Listed below are 12 chromium-doped crystals that contain oxygen together with their substitution energy and maximum atomic spin moment. These quantities were computed at the PBEsol level, and VASP 6.6.1 was used for all calculations.

```
crystal    crystal structure                      defect  substitution energy (eV)  max. spin moment of an atom (μB)
VO2                 P4_2/mnm  Cr-doped, cell of 24 atoms                     1.288                              2.40
MnMoB2O6                 R-3  Cr-doped, cell of 40 atoms                    −1.041                              4.32
IrWO4                   Cmmm  Cr-doped, cell of 24 atoms                    −0.182                              2.33
Ca2Mn3O8                C2/m  Cr-doped, cell of 26 atoms                    −0.454                              2.76
Mg2VO4                spinel  Cr-doped, cell of 28 atoms                     1.686                              1.96
LiNbO3                   R3c  Cr-doped, cell of 40 atoms                     4.321                              0.95
ZnCdSn2O6                 R3  Cr-doped, cell of 40 atoms                     0.146                              1.93
MgMn4O6                  P-1  Cr-doped, cell of 33 atoms                    −0.225                              4.14
TiIrO4               P-42_1m  Cr-doped, cell of 24 atoms                     3.271                              1.98
TiVO4                   Cmmm  Cr-doped, cell of 24 atoms                     1.211                              2.49
MnMoO4                  P2/c  Cr-doped, cell of 24 atoms                     0.316                              2.82
Sr2MnO4               I4/mmm  Cr-doped, cell of 28 atoms                    −0.363                              2.54
```

Among the crystals considered, Cr-doped MnMoB2O6 has the largest maximum atomic spin moment, at 4.32 μB, while the smallest maximum atomic spin moment, 0.95 μB, is obtained for Cr-doped LiNbO3. On the whole, crystals with a larger maximum atomic spin moment are found to have a lower substitution energy. A deviation is observed for Cr-doped VO2 compared with Cr-doped ZnCdSn2O6. Its maximum atomic spin moment is larger (2.40 μB against 1.93 μB), but its substitution energy (1.288 eV) is higher than that of Cr-doped ZnCdSn2O6 (0.146 eV).

Only neutral defects are treated here. Their energies are referenced to the pure elements, with which atoms are exchanged.